Results for crystals of three elements: density and volume per atom

Collected below are the density and volume per atom of 10 crystals of three elements, obtained from SevenNet-l3i5+D3(BJ) calculations carried out with SevenNet 0.13.0. Unlike the other columns, the mean atomic mass requires no calculation, since it is fixed by the formula.

```
crystal   structure  mean atomic mass (u)  density (g/cm³)  volume per atom (Å³)
AlB2N3     P6_3/mmc                    15             2.21                 11.35
Mg2SiO4       P-3m1                    20             3.18                 10.49
Ge2SiN4      P2_1/m                    33             4.63                 11.76
Sn2SeS3      Pmc2_1                    69             4.77                 23.92
Si3GeO8        C2/m                    24             4.78                  8.25
ZnCdTe2         R3m                   108             5.73                 31.38
AlGa2N3        Immm                    35             6.34                  9.10
Ta2Zn4O9      P-3c1                    51             7.61                 11.16
AlBiO3          R3c                    57             8.56                 11.01
HfPbO3         P4mm                    87            10.10                 14.26
```

Crystals with a higher density tend to have a higher mean atomic mass as well. The tendency is not without exceptions. Thus AlGa2N3 has a higher density than Sn2SeS3 (6.34 g/cm³ against 4.77 g/cm³), yet its mean atomic mass is lower: 35 u compared with 69 u. Although the atoms of Sn2SeS3 are heavier on average than those of AlGa2N3, Sn2SeS3 has the lower density. Each atom takes up more room, 23.92 Å³ against 9.10 Å³. Density being mean atomic mass divided by volume per atom, this difference in volume decides the matter. Within this set, HfPbO3 shows the highest density and AlB2N3 the lowest. Of the crystals listed, 3 contain silicon. Their mean density is 4.20 g/cm³, against 6.47 g/cm³ for the remainder.